This table lists the volume per atom and density of 16 crystals of space group R3m, which I calculated with PBE in VASP 6.6.1. The mean atomic mass follows from the chemical formula alone, so it is not a computed result.

| crystal | mean atomic mass (u) | volume per atom (Å³) | density (g/cm³) |
|---|---|---|---|
| Si6SnC7 | 27 | 11.3 | 3.902 |
| Sc4Al2GaN7 | 29 | 10.4 | 4.577 |
| Al3B2As3P2 | 39 | 18.7 | 3.463 |
| BaCO3 | 39 | 15.9 | 4.130 |
| Zn2SeS | 60 | 21.9 | 4.593 |
| Si9Sn5 | 60 | 25.5 | 3.929 |
| MgRuAs2 | 69 | 23.8 | 4.806 |
| Zr2GaNi8Ag | 69 | 13.2 | 8.675 |
| Ti2TaNbCo8 | 70 | 12.4 | 9.391 |
| Ga3In4As6P | 82 | 26.7 | 5.111 |
| AlGa2InSb4 | 96 | 31.7 | 5.033 |
| Ga6InSb7 | 99 | 31.0 | 5.309 |
| Cd5Te2Se2S | 101 | 31.5 | 5.308 |
| NaBiTeSe | 110 | 30.6 | 5.959 |
| BaYbPI | 117 | 34.9 | 5.571 |
| BaPbTeSe | 138 | 36.7 | 6.226 |

Most crystals with a higher mean atomic mass also come out with a higher density. Cd5Te2Se2S has a higher mean atomic mass than Zr2GaNi8Ag (101 u against 69 u), yet its density is lower (5.308 g/cm³ against 8.675 g/cm³). The larger volume per atom of Cd5Te2Se2S explains why it is less dense than Zr2GaNi8Ag despite its heavier atoms. It is 31.5 Å³, while that of Zr2GaNi8Ag is 13.2 Å³. Because density is mean atomic mass divided by volume per atom, this is the whole reason. Although MgRuAs2 (69 u) and Ti2TaNbCo8 (70 u) are close in mean atomic mass, their density differs clearly, with 4.806 g/cm³ for MgRuAs2 against 9.391 g/cm³ for Ti2TaNbCo8. In this table Ti2TaNbCo8 reaches the highest density, 9.391 g/cm³, while Al3B2As3P2 has the lowest density, 3.463 g/cm³.

I expect the volumes from PBE to be slightly above measured values, and the densities therefore slightly below.